Band gap, density and mean nearest-neighbour distance for a set of crystals that contain lead

The table below lists the band gap, density and mean nearest-neighbour distance of 9 crystals that contain lead, calculated with rVV10 in Quantum ESPRESSO.

| crystal | structure | band gap (eV) | density (g/cm³) | mean nearest-neighbour distance (Å) |
|---|---|---|---|---|
| PbSe | rock salt | 0.371 | 7.843 | 3.1174 |
| PbI2 | P6_3mc | 1.978 | 5.987 | 3.2754 |
| PbS2 | P4_2/nmc | 0.000 | 5.571 | 2.6078 |
| PbSe | I4/mmm | 0.371 | 7.840 | 3.1125 |
| GePbTeC | R3m | 0.000 | 6.206 | 2.2447 |
| PbCl2 | P6_3mc | 3.375 | 5.341 | 2.9615 |
| ZnPb2F6 | I4/mmm | 3.471 | 7.733 | 2.2367 |
| SiPbBi2 | R3m | 0.000 | 7.807 | 2.8858 |
| YPbPI2 | P-6m2 | 0.551 | 4.562 | 3.0528 |

Within this set, the density shows no evident dependence on the band gap.